Crystals of space group P-6m2, volume per atom and density

Table of volume per atom and density for 10 crystals of space group P-6m2. The calculations were done in VASP 6.6.1 with PBE. The column for mean atomic mass is just taken from the formula, no calculation involved.

\begin{tabular}{lrrr}
\hline
crystal & mean atomic mass (u) & volume per atom (Å³) & density (g/cm³) \\
\hline
NaCuH2 & 22 & 10.0 & 3.672 \\
Ti2B3 & 26 & 10.3 & 4.112 \\
C3N4 & 13 & 11.1 & 1.970 \\
AlCu5 & 57 & 12.6 & 7.596 \\
LiZnF3 & 26 & 13.2 & 3.244 \\
Cd2BiO2 & 93 & 21.8 & 7.093 \\
La2Zr3O & 95 & 24.5 & 6.413 \\
Sc & 45 & 24.6 & 3.029 \\
KAl2As2 & 49 & 27.3 & 2.959 \\
Ge2Sb2Se & 94 & 28.8 & 5.400 \\
\hline
\end{tabular}

Roughly speaking, volume per atom follows mean atomic mass: a higher mean atomic mass mostly goes with a larger volume per atom. AlCu5 and Sc don't fit this. The mean atomic mass of AlCu5 is higher (57 u vs. 45 u), but its volume per atom of 12.6 Å³ is smaller than the 24.6 Å³ of Sc. The volume per atom of Ge2Sb2Se is largest in the table at 28.8 Å³, while that of NaCuH2 is smallest at 10.0 Å³.